We calculated the minimum direct gaps of 15 crystals that contain antimony with SCAN in VASP 6.6.1. The table gives the values. The calculations started from crystal structures that had been relaxed with PBEsol. The column for mean atomic mass was filled in from the formulas, not from the calculations.

| crystal | structure | minimum direct gap (eV) | mean atomic mass (u) |
|---|---|---|---|
| LaSb5O12 | R-3m | 3.815 | 52.2 |
| Li2NbSbO6 | P4/mmm | 2.555 | 32.5 |
| RbCaSb | P4/nmm | 2.172 | 82.4 |
| BaMg2Sb2 | P-3m1 | 1.932 | 85.9 |
| IrSbS | Pca2_1 | 1.679 | 115.3 |
| IrSbSe | Pca2_1 | 1.428 | 131.0 |
| Al6Sb5As | Cm | 1.242 | 70.5 |
| Cd2Sb2O7 | Fd-3m | 1.076 | 52.8 |
| Al3SbAs2 | P3m1 | 1.070 | 58.8 |
| Al2SbP | R3m | 0.772 | 51.7 |
| Al2Ga3Sb4As | Cm | 0.745 | 82.5 |
| CuSbSe2O8 | Pm | 0.661 | 39.3 |
| ZnSb | Pbca | 0.465 | 93.6 |
| AlIn3Sb4 | P-43m | 0.229 | 107.3 |
| AlGa5Sb6 | P31m | 0.176 | 92.2 |

Comparing the minimum direct gap with the mean atomic mass gave no clear pattern for the crystals in the table. A mean minimum direct gap of 0.706 eV was found for the 6 crystals that contain aluminium, and one of 1.754 eV for all others.